The table below lists the maximum atomic spin moment and maximum gap near the Fermi level of 10 point defects in crystals that contain hafnium, calculated at the PBE level with VASP 6.6.1. Prior to these calculations, all structures were relaxed with PBEsol.

| crystal | crystal structure | defect | max. spin moment of an atom (μB) | max. gap near the Fermi level (eV) |
|---|---|---|---|---|
| ZrHfSi2O8 | I-4m2 | B-doped, cell of 48 atoms | 0.174 | 4.486 |
| Hf2GeO6 | C222 | Al-doped, cell of 36 atoms | 0.159 | 4.248 |
| ZrHf3O8 | Pmm2 | Bi-doped, cell of 24 atoms | 0.158 | 3.252 |
| HfO2 | rutile | 6.25% N | 0.497 | 2.805 |
| Hf2TiVO8 | Pm | Cl-doped, cell of 24 atoms | 1.605 | 2.581 |
| HfSi2SnO8 | I-4m2 | B-doped, cell of 36 atoms | 0.185 | 2.534 |
| HfTiO4 | Pmn2_1 | Sb-doped, cell of 24 atoms | 0.229 | 1.964 |
| HfSi4GeN8 | Pm | Si vacancy (site 2 of 4), cell of 41 atoms | 0.770 | 1.767 |
| HfTi3O8 | Cmmm | 6.25% N | 0.451 | 1.530 |
| HfSeS | – | Se vacancy, sheet, cell of 35 atoms | 0.000 | 0.996 |

Among the crystals in the table, Cl-doped Hf2TiVO8 has the largest maximum atomic spin moment (1.605 μB), whereas the Se vacancy in HfSeS has the smallest (0.000 μB). In this set of crystals, knowing the maximum atomic spin moment gives little indication of the maximum gap near the Fermi level. For the 3 crystals that contain titanium, the mean maximum atomic spin moment amounts to 0.762 μB, whereas the other crystals have a mean of 0.278 μB.